## Computed density of states near the Fermi level and degree of spin polarisation near the Fermi level for crystals that contain oxygen

The table below lists the density of states near the Fermi level and degree of spin polarisation near the Fermi level of 13 crystals that contain oxygen, calculated at the revTPSS level with VASP. The geometries were taken from earlier relaxations performed with PBE.

| crystal | structure | DOS within 0.2 eV of the Fermi level (states/eV per atom) | degree of spin polarisation (%) |
|---|---|---|---|
| Ba2TiRuO6 | C2/m | 0.207 | 63 |
| VO2 | rutile | 0.486 | 100 |
| FeRuBi2O6 | Cm | 0.438 | 81 |
| Ba2RuPbO6 | C2/m | 0.216 | 14 |
| TlFeO3 | R-3c | 0.441 | 44 |
| SrVO3 | cubic perovskite | 0.333 | 20 |
| Sr2PdIrO6 | I4/m | 0.331 | 0 |
| CoGe2TeO6 | Fm-3m | 0.581 | 98 |
| Sr2Fe2S2OF2 | I4/mmm | 0.323 | 54 |
| Ba2RuSnO6 | P4/mmm | 0.258 | 75 |
| CoPb2TeO6 | Fm-3m | 0.672 | 98 |
| TiVO4 | I-4m2 | 0.528 | 99 |
| CdCoO2 | P4/mmm | 0.557 | 95 |

Among the crystals in the table, CoPb2TeO6 has the highest density of states near the Fermi level (0.672 states/eV per atom), whereas Ba2TiRuO6 has the lowest (0.207 states/eV per atom). The degree of spin polarisation near the Fermi level and the density of states near the Fermi level tend to increase together, so that crystals whose degree of spin polarisation near the Fermi level is higher mostly show a higher density of states near the Fermi level. For Ba2TiRuO6 and Sr2PdIrO6 the tendency does not hold. With 63 %, the degree of spin polarisation near the Fermi level of Ba2TiRuO6 is higher than the 0 % of Sr2PdIrO6, yet its density of states near the Fermi level, 0.207 states/eV per atom, is lower than 0.331 states/eV per atom. It should be kept in mind that calculations of this kind leave open whether every one of these crystals can be made, as some exist only on paper.